We calculated the minimum direct gaps of 6 crystals of space group P-4m2 that contain oxygen using revPBE as implemented in GPAW. The table below collects the values. The structures used here had first been relaxed with PBE. The average atomic mass came from the formula alone, not from the calculations.

| crystal | mean atomic mass (u) | minimum direct gap (eV) |
|---|---|---|
| HfSnO4 | 60.2 | 2.0 |
| HfSn3O8 | 55.2 | 1.3 |
| HfGeO4 | 52.5 | 1.0 |
| HfTiO4 | 48.4 | 2.4 |
| Zr3HfO8 | 48.3 | 4.0 |
| HfSiO4 | 45.1 | 2.5 |

No crystal in the table exceeded the minimum direct gap of Zr3HfO8, which came to 4.0 eV, and none fell below the 1.0 eV of HfGeO4. Where the mean atomic mass was higher, the minimum direct gap was usually smaller. The tendency did not hold for HfSnO4 and HfGeO4. Although HfSnO4 had the higher mean atomic mass, 60.2 u against 52.5 u, its minimum direct gap was larger (2.0 eV against 1.0 eV). The series HfSiO4 2.5 eV, HfGeO4 1.0 eV, HfSnO4 2.0 eV replaced one element by the next one down its group, but the minimum direct gap did not change in one direction only.